Distance to the site's neighbours and change in volume per atom of bismuth-doped crystals

PET-OMat-S+D3(BJ) calculations in UPET supplied the distance to the site's neighbours and change in volume per atom of the 9 bismuth-doped crystals in the following table.

```
crystal    crystal structure                      defect  mean distance to neighbours (Å)  change in volume (%)
Si3N4                 P6_3/m  Bi-doped, cell of 28 atoms                           2.1161                  5.81
Mo2TeSe3                P3m1  Bi-doped, cell of 24 atoms                           2.8047                  4.67
MoSeS                 P6_3mc  Bi-doped, cell of 24 atoms                           2.8266                  3.37
W3MoSe3S5                 Cm  Bi-doped, cell of 24 atoms                           2.8418                  2.26
W4Se5S3                   Cm  Bi-doped, cell of 24 atoms                           2.8540                  2.18
HfTiS4                 P-3m1  Bi-doped, cell of 24 atoms                           2.9321                  2.31
ZrHfSnS6                P3m1  Bi-doped, cell of 36 atoms                           3.0012                  2.28
CdHg4Te5               I-4m2  Bi-doped, cell of 30 atoms                           3.0299                  2.11
Sb2TeSe2                R-3m  Bi-doped, cell of 35 atoms                           3.1052                 -1.09
```

The change in volume per atom and the distance to the site's neighbours broadly run against each other: crystals whose change in volume per atom is larger mostly have a smaller distance to the site's neighbours. An exception is Bi-doped HfTiS4: its change in volume per atom is larger than that of Bi-doped W3MoSe3S5 (2.31 % against 2.26 %), yet its distance to the site's neighbours is larger (2.9321 Å against 2.8418 Å).